This table contains 13 crystals that contain sulfur and their band gap, effective hole mass, formation energy and mean nearest-neighbour distance, each calculated with PBE in VASP.

```json
[
  {"crystal": "Li4SiGeS6 (Cm)", "band gap (eV)": 2.3, "hole mass (mₑ)": 1.8, "formation energy (eV/atom)": -0.99, "mean nearest-neighbour distance (Å)": 2.244},
  {"crystal": "Sc2SO2 (I4/mmm)", "band gap (eV)": 1.7, "hole mass (mₑ)": 0.6, "formation energy (eV/atom)": -2.88, "mean nearest-neighbour distance (Å)": 2.272},
  {"crystal": "MgZn4S5 (I-4m2)", "band gap (eV)": 2.2, "hole mass (mₑ)": 0.4, "formation energy (eV/atom)": -0.92, "mean nearest-neighbour distance (Å)": 2.372},
  {"crystal": "TiPbS3 (Amm2)", "band gap (eV)": 0.6, "hole mass (mₑ)": 0.7, "formation energy (eV/atom)": -0.84, "mean nearest-neighbour distance (Å)": 2.377},
  {"crystal": "Mg3Zn3SeS5 (P3m1)", "band gap (eV)": 1.7, "hole mass (mₑ)": 0.4, "formation energy (eV/atom)": -1.09, "mean nearest-neighbour distance (Å)": 2.411},
  {"crystal": "Zn2Cd2HgSeS4 (Cm)", "band gap (eV)": 0.7, "hole mass (mₑ)": 0.2, "formation energy (eV/atom)": -0.57, "mean nearest-neighbour distance (Å)": 2.458},
  {"crystal": "TaAu3Se3S (R3m)", "band gap (eV)": 0.4, "hole mass (mₑ)": 0.5, "formation energy (eV/atom)": -0.35, "mean nearest-neighbour distance (Å)": 2.473},
  {"crystal": "Lu2Y2S5O (C2)", "band gap (eV)": 2.4, "hole mass (mₑ)": 1.0, "formation energy (eV/atom)": -2.23, "mean nearest-neighbour distance (Å)": 2.487},
  {"crystal": "Zn3Cd3Te2Se2S2 (Pm)", "band gap (eV)": 0.5, "hole mass (mₑ)": 0.3, "formation energy (eV/atom)": -0.58, "mean nearest-neighbour distance (Å)": 2.507},
  {"crystal": "Mg3Cd3Se4S2 (Cm)", "band gap (eV)": 1.5, "hole mass (mₑ)": 0.4, "formation energy (eV/atom)": -0.96, "mean nearest-neighbour distance (Å)": 2.542},
  {"crystal": "ZnHgPb6S8 (P2/m)", "band gap (eV)": 1.0, "hole mass (mₑ)": 0.6, "formation energy (eV/atom)": -0.46, "mean nearest-neighbour distance (Å)": 2.653},
  {"crystal": "ZnPb5Se2S4 (C2/m)", "band gap (eV)": 1.1, "hole mass (mₑ)": 0.3, "formation energy (eV/atom)": -0.50, "mean nearest-neighbour distance (Å)": 2.699},
  {"crystal": "BaSrSO (R3m)", "band gap (eV)": 2.2, "hole mass (mₑ)": 0.7, "formation energy (eV/atom)": -2.26, "mean nearest-neighbour distance (Å)": 2.838}
]
```

The largest band gap in the table belongs to Lu2Y2S5O, at 2.4 eV. The smallest band gap belongs to TaAu3Se3S, at 0.4 eV. As a rule, though with exceptions, the crystals with a larger band gap have a lower formation energy. The tendency does not hold for Li4SiGeS6 and Sc2SO2. The band gap of Li4SiGeS6 is larger, 2.3 eV against 1.7 eV, but its formation energy, -0.99 eV/atom, is higher than that of Sc2SO2, -2.88 eV/atom. The 3 crystals that contain oxygen have a mean band gap of 2.1 eV, the others one of 1.2 eV.